Here we have 8 crystals with the half-Heusler structure, and for each one the table lists the formation energy and Young's modulus, all calculated with LDA in VASP 6.6.1.

| crystal | formation energy (eV/atom) | Young's modulus (GPa) |
|---|---|---|
| LiZnN | −0.5251 | 245.4 |
| PtMoSi | 0.0471 | 23.0 |
| HfRhBi | −0.6746 | 155.0 |
| HfNF | −2.7505 | 259.9 |
| LiCdN | −0.1705 | 88.2 |
| AlCuRh | −0.0952 | 21.7 |
| HfRhP | −1.0621 | 169.8 |
| TiAlCu | −0.2044 | 166.6 |

On the whole, formation energy and Young's modulus pull in opposite directions, in the sense that crystals whose formation energy is higher mostly have a lower Young's modulus. Not every pair fits. With −0.5251 eV/atom, LiZnN has a higher formation energy than HfRhBi (−0.6746 eV/atom), and still its Young's modulus of 245.4 GPa is higher than that of HfRhBi, 155.0 GPa. Split the table into the 3 crystals that contain nitrogen and the others, and the mean Young's modulus is 197.8 GPa for the first group and 107.2 GPa for the second.